## Computed values of effective electron mass and band gap for crystals that contain scandium

The table below lists the effective electron mass and band gap of 8 crystals that contain scandium, calculated with SCAN in GPAW 26.7.0. The geometries were not relaxed in these calculations but taken from an earlier relaxation with r2SCAN. The mean atomic mass is derived from the formula alone and does not come from the calculations.

```
crystal     structure  electron mass (mₑ)  mean atomic mass (u)  band gap (eV)
Na3ScF6         Fm-3m                0.60                  22.8          6.518
Sc3Zn2InO8       R-3m                0.36                  36.3          3.469
La2ScTaO7        Cmmm                1.77                  56.0          3.128
YScInN3          Imm2                0.43                  48.5          1.625
YScGaN3          Imm2                0.39                  40.9          1.353
YScBN3           Imm2                0.42                  31.1          1.086
ScAlBi2O6      P4/mmm                0.17                  58.6          1.050
YScIn2N4         P4mm                0.35                  52.4          1.022
```

A larger band gap generally goes together with a larger effective electron mass in this table. The tendency does not hold for Sc3Zn2InO8 and YScInN3. Although the band gap of Sc3Zn2InO8 is larger (3.469 eV, compared with 1.625 eV), its effective electron mass of 0.36 mₑ is smaller than the 0.43 mₑ of YScInN3. La2ScTaO7 shows the largest effective electron mass, 1.77 mₑ, whereas ScAlBi2O6 shows the smallest, 0.17 mₑ.

Calculations of this kind do not establish whether all of these crystals can be made, and some of them exist only on paper.